Computed longitudinal speed of sound and shear modulus of crystals of three elements

We calculated longitudinal speed of sound and shear modulus for 7 crystals of three elements. The method was rev-vdW-DF2. The program was Quantum ESPRESSO. The results are listed below.

```
crystal          structure  longitudinal speed of sound (km/s)  shear modulus (GPa)
AlBN2                   Cm                               10.68                 95.5
AlBN2                   Pm                                9.19                 77.9
KZnF3     cubic perovskite                                5.64                 36.2
Ge2TeS                 R3m                                3.69                 24.8
KCdF3     cubic perovskite                                4.72                 21.8
Sb2TeSe2              C2/m                                3.23                 21.6
HgGeSe                P3m1                                1.96                  6.6
```

- The longitudinal speeds of sound mostly follow the shear moduli. A crystal with a higher shear modulus usually has a higher longitudinal speed of sound.
- Compare Ge2TeS with KCdF3. The shear modulus of Ge2TeS, 24.8 GPa, is higher than the 21.8 GPa of KCdF3. The longitudinal speed of sound of Ge2TeS, 3.69 km/s, is lower than the 4.72 km/s of KCdF3. This goes against the tendency.
- The longitudinal speed of sound ranges from 1.96 km/s for HgGeSe to 10.68 km/s for AlBN2 (Cm).